We calculated the mean nearest-neighbour distance, formation energy and density of 12 crystals that contain germanium with SCAN, using VASP 6.6.1, and the results are collected in the table. The column for mean atomic mass is determined by the formula alone, not by the calculations.

| crystal | structure | mean nearest-neighbour distance (Å) | formation energy (eV/atom) | density (g/cm³) | mean atomic mass (u) |
|---|---|---|---|---|---|
| Ge2Sn2Se3S | R-3m | 2.8548 | −0.259 | 5.67 | 81 |
| Ge6Te5Se | Cm | 2.7822 | −0.065 | 6.10 | 96 |
| Ge2TeSe | R3m | 2.7532 | −0.108 | 5.91 | 88 |
| SiGe | NiAs type | 2.6090 | 0.447 | 4.71 | 50 |
| W2MoSi4Ge2 | Fmm2 | 2.5911 | −0.213 | 9.64 | 80 |
| Si2GeSn | P-4m2 | 2.4754 | 0.154 | 4.25 | 62 |
| PdPt2RuGe4 | Pm | 2.4600 | −0.571 | 11.80 | 111 |
| Si5Ge7 | Pm | 2.3888 | 0.019 | 4.16 | 54 |
| Si2Ge | I4_1/amd | 2.3664 | 0.012 | 3.44 | 43 |
| TiGeO3 | cubic perovskite | 2.0873 | −2.191 | 4.88 | 34 |
| GeSnO4 | Pmmm | 1.9477 | −1.813 | 6.55 | 43 |
| GeC3 | P-4m2 | 1.7247 | 0.853 | 5.21 | 27 |

Of all the crystals listed, Ge2Sn2Se3S has the largest mean nearest-neighbour distance (2.8548 Å) and GeC3 the smallest (1.7247 Å). If we compare the mean nearest-neighbour distance with the mean atomic mass, we find that the two rise together for the most part. Ge2Sn2Se3S does not fit this tendency: its mean nearest-neighbour distance is larger than that of PdPt2RuGe4 (2.8548 Å against 2.4600 Å), yet its mean atomic mass is lower (81 u against 111 u). Compare Si2GeSn with PdPt2RuGe4. The mean nearest-neighbour distance is almost equal (2.4754 Å against 2.4600 Å), while the mean atomic mass is 62 u for the one and 111 u for the other.